# A comparison of lattice parameter a and shear modulus among crystals of space group Pm-3

For 10 crystals of space group Pm-3, the lattice parameter a and shear modulus were calculated with SevenNet-0 using SevenNet, and the results are collected in the following table.

```json
[
  {"crystal": "Zr6ZnPd", "a (Å)": 5.4988, "shear modulus (GPa)": 16.1},
  {"crystal": "Zr6ZnCu", "a (Å)": 5.4916, "shear modulus (GPa)": 17.0},
  {"crystal": "Zr6ZnPt", "a (Å)": 5.4750, "shear modulus (GPa)": 13.7},
  {"crystal": "Zr6ZnCo", "a (Å)": 5.4429, "shear modulus (GPa)": 16.0},
  {"crystal": "Nb6BiSb", "a (Å)": 5.3520, "shear modulus (GPa)": 51.8},
  {"crystal": "Nb6GaPb", "a (Å)": 5.2856, "shear modulus (GPa)": 48.0},
  {"crystal": "AlPtMo6", "a (Å)": 5.0010, "shear modulus (GPa)": 85.8},
  {"crystal": "V6SnPb", "a (Å)": 4.9909, "shear modulus (GPa)": 41.6},
  {"crystal": "V6GeSn", "a (Å)": 4.8681, "shear modulus (GPa)": 48.4},
  {"crystal": "V6SiSn", "a (Å)": 4.8372, "shear modulus (GPa)": 52.8}
]
```

The shear modulus ranges from 13.7 GPa for Zr6ZnPt to 85.8 GPa for AlPtMo6. Sorting the crystals by lattice parameter a reveals a general tendency for the shear modulus to be lower where the lattice parameter a is larger. Comparing Nb6BiSb with V6SnPb shows a departure from the tendency: Nb6BiSb has the larger lattice parameter a (5.3520 Å versus 4.9909 Å) but the higher shear modulus (51.8 GPa versus 41.6 GPa). AlPtMo6 and V6SnPb have almost the same lattice parameter a, 5.0010 Å and 4.9909 Å, yet their values of the shear modulus differ clearly, at 85.8 GPa and 41.6 GPa. For the 4 crystals that contain zirconium, the shear modulus averages 15.7 GPa. The remaining entries average 54.7 GPa.